The table lists the Fermi velocity, volume per atom and density of 9 crystals that contain nitrogen, calculated with r2SCAN in VASP 6.6.1.

| crystal | structure | mean Fermi velocity (×10⁵ m/s) | volume per atom (Å³) | density (g/cm³) |
|---|---|---|---|---|
| Na3N | ReO3 type | 1.224 | 26.036 | 1.3 |
| TbN | rock salt | 1.480 | 14.703 | 9.8 |
| PaN | wurtzite | 2.037 | 18.416 | 11.0 |
| ZnAgN | half-Heusler | 2.584 | 13.383 | 7.7 |
| NiSnN2 | P3m1 | 3.250 | 12.830 | 6.6 |
| Cu2NF | P-4m2 | 3.600 | 11.603 | 5.7 |
| TaRuCN | P4/mmm | 3.896 | 10.458 | 12.2 |
| NbMoN2 | R-3m | 5.274 | 10.440 | 8.6 |
| TiTaCN | R3m | 6.724 | 10.444 | 10.1 |

- The Fermi velocity spans from 1.224 ×10⁵ m/s for Na3N to 6.724 ×10⁵ m/s for TiTaCN.
- Crystals with a larger volume per atom tend to have a lower Fermi velocity.
- The trend does not hold for PaN and TbN. Although the volume per atom of PaN is larger (18.416 Å³ versus 14.703 Å³), its Fermi velocity, 2.037 ×10⁵ m/s, is higher than that of TbN, 1.480 ×10⁵ m/s.
- The volume per atom of TaRuCN, 10.458 Å³, is close to that of TiTaCN, 10.444 Å³. Their Fermi velocities, 3.896 ×10⁵ m/s and 6.724 ×10⁵ m/s, are not.